### Calculated density of states near the Fermi level, density and volume per atom for crystals of two elements

Calculations with AM05 in Quantum ESPRESSO 7.5 gave the density of states near the Fermi level, density and volume per atom of the 8 crystals of two elements listed here. The mean atomic mass was not a result of the calculations. It followed directly from the formula.

| crystal | structure | DOS within 0.2 eV of the Fermi level (states/eV per atom) | mean atomic mass (u) | density (g/cm³) | volume per atom (Å³) |
|---|---|---|---|---|---|
| ZnAu | R-3m | 0.30 | 131.2 | 14.07 | 15.478 |
| AlMo3 | Pm-3n | 0.42 | 78.7 | 8.81 | 14.838 |
| Zr3Al | Cu3Au type | 0.69 | 75.2 | 6.14 | 20.329 |
| Zr2C | CdI2 type | 0.68 | 64.8 | 6.36 | 16.924 |
| Ir2P | antifluorite | 0.30 | 138.5 | 16.40 | 14.022 |
| Ag3Au | Cu3Au type | 0.26 | 130.1 | 12.97 | 16.667 |
| SiSe2 | Fd-3m | 0.91 | 62.0 | 2.08 | 49.611 |
| AgPt | R-3m | 0.38 | 151.5 | 16.26 | 15.473 |

At 0.91 states/eV per atom, SiSe2 showed the highest density of states near the Fermi level of the table. Ag3Au showed the lowest density of states near the Fermi level, at 0.26 states/eV per atom. As a tendency, the density of states near the Fermi level was lower for crystals with a higher density. One exception was AgPt: its density was higher than that of Ag3Au (16.26 g/cm³ against 12.97 g/cm³), yet its density of states near the Fermi level was higher (0.38 states/eV per atom against 0.26 states/eV per atom).